### Worked example: Young's modulus and elastic constant C12 of crystals of space group P3m1 that contain lead

Here 6 crystals of space group P3m1 that contain lead are compared by their Young's modulus and elastic constant C12, each value calculated with PBE as implemented in CP2K.

```
crystal,Young's modulus (GPa),C12 (GPa)
Ge3Sn2Pb3,39.6,26
GePb2C,51.6,37
SiSn2Pb,52.5,27
Si2Ge2PbC,123.5,39
Sn2PbC3,184.8,52
Ge2PbC3,237.8,59
```

Reading down the column, Ge2PbC3 has the highest Young's modulus, 237.8 GPa, and Ge3Sn2Pb3 the lowest, 39.6 GPa. As a rule, though not without exceptions, a higher elastic constant C12 goes together with a higher Young's modulus in this table. Compare GePb2C with SiSn2Pb. With 37 GPa against 27 GPa, GePb2C has the higher elastic constant C12, and still its Young's modulus is lower: 51.6 GPa against 52.5 GPa.